Computed values of work function and mean nearest-neighbour distance for films with (100) faces that contain indium

Calculations with PBEsol in VASP were carried out for 12 films with (100) faces that contain indium, and the resulting work function and mean nearest-neighbour distance are tabulated below.

```
crystal          crystal structure                    film  work function (eV)  mean nearest-neighbour distance (Å)
Ti3AlGaIn(100)                   –  8 Å, In at the surface                4.19                                 2.75
YSc2In2N5(100)                   –   9 Å, Y at the surface                3.19                                 2.14
Ba3Mg8In4(100)                   –  7 Å, Mg at the surface                3.38                                 3.05
Zr2InNi2(100)               P4/mbm                   3.6 Å                3.68                                 2.52
In2SbN(100)                      –  12 Å, N at the surface                4.91                                 2.54
InAu3(100)                    Pmmn                   7.1 Å                4.88                                 2.91
YScInN3(100)                  C2/m                   4.9 Å                3.15                                 2.25
Ba3Li8In4(100)                   –  7 Å, Li at the surface                2.84                                 2.96
In10Ag2Hg3(100)                  –  9 Å, Ag at the surface                4.09                                 2.97
In3Ag2(100)                      –  8 Å, Ag at the surface                4.28                                 2.79
In5Bi3P2(100)                    –  12 Å, P at the surface                4.26                                 2.81
Sc2InNi2(100)               P4/mbm                   3.5 Å                3.21                                 2.46
```

Of the crystals listed, In2SbN(100) has the largest work function (4.91 eV), while Ba3Li8In4(100) has the smallest work function (2.84 eV). No clear relation between the work function and the mean nearest-neighbour distance can be seen in this table. The 3 crystals that contain scandium have a mean work function of 3.18 eV, whereas the mean for the others is 4.06 eV.